Shear modulus, static permittivity and electronic permittivity calculated for crystals that contain rubidium

For 9 crystals that contain rubidium, the shear modulus, static permittivity and electronic permittivity were obtained from PBEsol calculations in VASP 6.6.1 and are collected in the following table.

```
crystal        structure  shear modulus (GPa)  static relative permittivity  electronic relative permittivity
RbLuF4              R-3m                 29.6                          9.20                              2.28
RbScSe2             R-3m                 26.5                         15.24                              6.74
RbNa3Li4O4            Pm                 22.2                         11.47                              3.17
Rb3KF4             Pm-3m                 15.3                          7.59                              2.11
Cs3RbF4            Pm-3m                 11.6                         10.82                              2.35
Rb2O        antifluorite                 10.0                          9.98                              3.58
Cs3RbI2Br2          I4mm                  8.0                          8.41                              3.32
CsRbPdCl6          F-43m                  7.2                          6.48                              3.62
Rb2Se       antifluorite                  7.0                          6.16                              3.41
```

The static permittivity ranges from 6.16 for Rb2Se to 15.24 for RbScSe2. On the whole, crystals with a higher shear modulus are found to have a higher static permittivity. This tendency does not hold for RbLuF4 and RbNa3Li4O4. Although RbLuF4 has the higher shear modulus of the two (29.6 GPa against 22.2 GPa), its static permittivity, 9.20, is lower than that of RbNa3Li4O4, 11.47. It should be kept in mind that such calculations give no indication of whether every one of these crystals can be synthesized. Some are known only on paper.